Here are 12 crystals that contain indium, each with its shear modulus, minimum direct gap and elastic constant C13. The numbers come from calculations with vdW-DF-cx, run in SIESTA 5.4.2.

```
crystal,shear modulus (GPa),minimum direct gap (eV),C13 (GPa)
Sc2AlInN4 (P4/mmm),138,0.830,113
ScInN2 (R-3m),110,2.326,99
Sc2GaInS6 (R3),27,1.672,61
Sc2GaInSe6 (R3),22,1.059,51
In2CdSe4 (I-4),16,0.827,30
In2CdTe4 (I-4),13,0.721,20
GaInS2 (P-6m2),20,0.994,15
GaInTe2 (P-6m2),17,0.288,14
GaInSe2 (R3m),17,0.314,14
GaInS2 (P6_3mc),19,0.955,14
GaInS2 (R3m),19,0.943,13
Ga3InTe2Se2 (P3m1),14,0.347,10
```

Of all the crystals here, Sc2AlInN4 has the highest shear modulus, at 138 GPa. In2CdTe4 has the lowest, at 13 GPa. There is a clear tendency here. The shear modulus is usually higher when the minimum direct gap is larger. Sc2GaInSe6 and Sc2AlInN4 go against this tendency. Sc2GaInSe6 has the larger minimum direct gap, 1.059 eV against 0.830 eV. Yet its shear modulus is lower, 22 GPa against 138 GPa. One more pair runs against the pattern, In2CdTe4 and GaInTe2. Of the two, In2CdTe4 has the larger minimum direct gap, 0.721 eV against 0.288 eV. Its shear modulus is still lower, at 13 GPa compared with 17 GPa for GaInTe2.

Computing a crystal's properties does not show that it can be made. Several of these crystals exist only on paper.